## Crystals of space group Amm2: lattice thermal conductivity at 300 K, shear modulus, longitudinal speed of sound and transverse speed of sound

Here are calculated lattice thermal conductivity at 300 K, shear modulus, longitudinal speed of sound and transverse speed of sound for 6 crystals of space group Amm2. The calculations were done with PBEsol in the unnamed code.

\begin{tabular}{lrrrr}
\hline
crystal & lattice thermal conductivity at 300 K (W/(m K)) & shear modulus (GPa) & longitudinal speed of sound (km/s) & transverse speed of sound (km/s) \\
\hline
Al2In2BiAs3 & 7.1 & 26.3 & 4.076 & 2.2 \\
AlGa2InSb4 & 12.9 & 26.6 & 4.000 & 2.2 \\
Al2In2SbAs3 & 13.5 & 29.2 & 4.468 & 2.4 \\
Al4Sb3As & 29.5 & 30.9 & 4.876 & 2.7 \\
MgZnCd2O4 & 14.6 & 26.7 & 5.180 & 2.2 \\
Al2Ga2SbP3 & 22.1 & 42.0 & 5.841 & 3.3 \\
\hline
\end{tabular}

The highest shear modulus in the table belongs to Al2Ga2SbP3 (42.0 GPa), the lowest to Al2In2BiAs3 (26.3 GPa). Where the transverse speed of sound is higher, the shear modulus is usually higher too. Averaged over the 3 crystals that contain indium, the shear modulus is 27.4 GPa, against 33.2 GPa for the rest.

Keep in mind that some of these crystals exist only on paper. Whether all of them can be made is not something these calculations show.